Progress table: band gap, ionisation energy and electron affinity of films with (11-20) faces

This report covers 6 films with (11-20) faces. For each of them I calculated the band gap, ionisation energy and electron affinity with PBE in CP2K 2026.2, and the table gives the values.

```
crystal,crystal structure,film,band gap (eV),ionisation energy (eV),electron affinity (eV)
YCuO2(11-20),R-3m,7.0 Å,2.2,4.147,1.957
ScInCu2O4(11-20),P-3m1,8.3 Å,0.3,4.389,4.070
GaAuAsP(11-20),R3m,5.8 Å,0.3,5.055,4.780
Al5In2N7(11-20),–,"11 Å, In at the surface",1.3,5.068,3.756
ZnSiN2(11-20),P3m1,6.2 Å,1.4,5.511,4.105
ZnS(11-20),P6_3mc,9.6 Å,2.5,6.160,3.692
```

- As far as I can see, the band gap tends to run against the electron affinity: where the electron affinity is larger, the band gap is usually smaller.
- I note an exception in ZnSiN2(11-20) compared with ScInCu2O4(11-20): its electron affinity is larger (4.105 eV versus 4.070 eV), while its band gap is larger (1.4 eV versus 0.3 eV).
- The electron affinity of ScInCu2O4(11-20), 4.070 eV, is close to that of ZnSiN2(11-20), 4.105 eV. The band gap is not, since I get 0.3 eV and 1.4 eV.